This table holds the volume per atom, density, band gap and maximum zone-centre phonon frequency without LO shift of 12 crystals that contain rubidium, calculated with LDA in CP2K.

```
crystal	structure	volume per atom (Å³)	density (g/cm³)	band gap (eV)	max. phonon at Γ, no LO shift (cm⁻¹)
Rb2HgSnTe4	I-42m	33.8	6.146	0.40	183.9
RbZn4As3	P4/mmm	21.0	5.651	0.00	234.0
RbGeBr3	cubic perovskite	31.0	4.266	0.20	92.6
RbLaS2	R-3m	28.9	4.138	2.22	246.5
Rb4TiSe4	P-43m	33.4	3.898	2.11	340.8
RbYS2	R-3m	25.4	3.895	1.97	279.2
Rb2Ge2Br3Cl3	P-4m2	28.8	3.824	0.16	214.3
RbCaBr3	cubic perovskite	33.8	3.585	3.89	242.7
RbScS2	R-3m	22.7	3.562	1.44	338.5
RbKIBr	R3m	38.7	3.554	3.74	133.9
Rb2Ca2SbAs	P4mm	35.4	3.505	1.53	219.6
RbC8	P6/mmm	13.0	2.577	0.00	1416.7
```

I find a steady increase in band gap when one element moves down its group: RbScS2 1.44 eV, RbYS2 1.97 eV, RbLaS2 2.22 eV. On the whole, the volume per atom is larger where the band gap is larger. An exception is RbLaS2: its band gap is larger than that of Rb2HgSnTe4 (2.22 eV against 0.40 eV), yet its volume per atom is smaller (28.9 Å³ against 33.8 Å³).